For 11 films that contain antimony, ionisation energy, minimum direct gap and electron affinity were calculated with VASP at the HSE06 level, and the results are collected below. As input, the calculations used structures previously relaxed with PBE.

```
crystal          crystal structure                   film  ionisation energy (eV)  minimum direct gap (eV)  electron affinity (eV)
Al4SbAsP2(010)                  Cm                  4.1 Å                    6.15                     2.77                    3.47
Ga2SbAs(11-20)                P3m1                  4.2 Å                    5.69                     2.19                    3.50
In2SbAs(11-20)                P3m1                  4.5 Å                    5.54                     2.19                    3.35
AlGaSbAs(11-20)               P3m1                  6.3 Å                    5.49                     1.58                    4.31
Al2SbAs(11-20)                 R3m                  8.5 Å                    5.48                     1.96                    3.94
Al3Sb2P(100)                 I-4m2                  4.2 Å                    5.45                     1.91                    3.54
Al3SbAs2(100)                I-4m2                  8.3 Å                    5.44                     1.93                    3.95
AlSb(110)              zinc blende                  6.6 Å                    5.33                     1.02                    4.75
In2SbP(110)                      –  9 Å, P at the surface                    5.23                     0.97                    4.26
CuSbS2(100)                   Pnma                  9.2 Å                    5.21                     1.05                    4.17
Ga3Sb2P(100)                 I-4m2                  8.5 Å                    4.95                     1.03                    3.93
```

Looking across the table, ionisation energy and minimum direct gap tend to rise together, although the trend is not strict. For AlGaSbAs(11-20) and Al3SbAs2(100), things go the other way: AlGaSbAs(11-20) leads in ionisation energy with 5.49 eV against 5.44 eV, but its minimum direct gap is smaller, at 1.58 eV compared with 1.93 eV. One more exception appears for AlSb(110) and CuSbS2(100). Even though AlSb(110) has the higher ionisation energy, 5.33 eV versus 5.21 eV for CuSbS2(100), the minimum direct gap of AlSb(110) is smaller, with 1.02 eV versus 1.05 eV. Averaged over the 6 crystals that contain arsenic, the ionisation energy is 5.63 eV, compared with 5.23 eV for all others.